# Computed density and minimum optical phonon frequency for crystals that contain sulfur

The values in the table below are the density and minimum optical phonon frequency of 20 crystals that contain sulfur, calculated with PET-MAD-S 1.6+D3(BJ) using UPET 0.3.1.

```json
[
  {"crystal": "ZrPtSe2S2", "structure": "Pm", "density (g/cm³)": 6.3, "min. optical phonon at Γ (cm⁻¹)": 41.2},
  {"crystal": "Sb2Te2S", "structure": "R3m", "density (g/cm³)": 6.0, "min. optical phonon at Γ (cm⁻¹)": 54.0},
  {"crystal": "Cu2WSe2S2", "structure": "Fmm2", "density (g/cm³)": 5.7, "min. optical phonon at Γ (cm⁻¹)": 76.4},
  {"crystal": "GaCd2AuS4", "structure": "I-42m", "density (g/cm³)": 5.6, "min. optical phonon at Γ (cm⁻¹)": -44.8},
  {"crystal": "Sn3Se4S2", "structure": "R3", "density (g/cm³)": 5.4, "min. optical phonon at Γ (cm⁻¹)": 64.3},
  {"crystal": "Cd2TeS", "structure": "P3m1", "density (g/cm³)": 5.4, "min. optical phonon at Γ (cm⁻¹)": 34.8},
  {"crystal": "In3TeSeS", "structure": "Cm", "density (g/cm³)": 5.3, "min. optical phonon at Γ (cm⁻¹)": 34.7},
  {"crystal": "Ga2In4Se5S", "structure": "Cm", "density (g/cm³)": 5.3, "min. optical phonon at Γ (cm⁻¹)": 42.7},
  {"crystal": "Ga4In4Se7S", "structure": "Pm", "density (g/cm³)": 5.2, "min. optical phonon at Γ (cm⁻¹)": 19.3},
  {"crystal": "Ga4Te2SeS", "structure": "P3m1", "density (g/cm³)": 5.1, "min. optical phonon at Γ (cm⁻¹)": 20.7},
  {"crystal": "ZrSn3Se4S4", "structure": "P3m1", "density (g/cm³)": 5.1, "min. optical phonon at Γ (cm⁻¹)": 17.4},
  {"crystal": "In4SeS3", "structure": "P3m1", "density (g/cm³)": 4.9, "min. optical phonon at Γ (cm⁻¹)": 21.3},
  {"crystal": "In2S3", "structure": "R-3m", "density (g/cm³)": 4.9, "min. optical phonon at Γ (cm⁻¹)": -97.4},
  {"crystal": "TiSn2Se2S4", "structure": "P3m1", "density (g/cm³)": 4.7, "min. optical phonon at Γ (cm⁻¹)": 23.6},
  {"crystal": "ZrHfTiS6", "structure": "R3", "density (g/cm³)": 4.4, "min. optical phonon at Γ (cm⁻¹)": 66.9},
  {"crystal": "AlIn7S8", "structure": "Cm", "density (g/cm³)": 4.4, "min. optical phonon at Γ (cm⁻¹)": 23.0},
  {"crystal": "TiSn2S6", "structure": "C2/m", "density (g/cm³)": 4.0, "min. optical phonon at Γ (cm⁻¹)": 14.8},
  {"crystal": "SiS2", "structure": "Ibam", "density (g/cm³)": 2.1, "min. optical phonon at Γ (cm⁻¹)": 79.0},
  {"crystal": "K2S", "structure": "antifluorite", "density (g/cm³)": 1.9, "min. optical phonon at Γ (cm⁻¹)": 130.2},
  {"crystal": "H6C14SN2OF2", "structure": "P-1", "density (g/cm³)": 1.6, "min. optical phonon at Γ (cm⁻¹)": 46.3}
]
```

The density ranges from 1.6 g/cm³ for H6C14SN2OF2 up to 6.3 g/cm³ for ZrPtSe2S2. As far as this table goes, the density shows no clear dependence on the minimum optical phonon frequency. Among the crystals that contain selenium, of which there are 10, the mean density comes to 5.3 g/cm³. The other crystals have a mean of 4.0 g/cm³.

When you go through the phonon frequencies in the table, keep in mind that a negative number marks an imaginary mode, which means this form of the structure is not stable.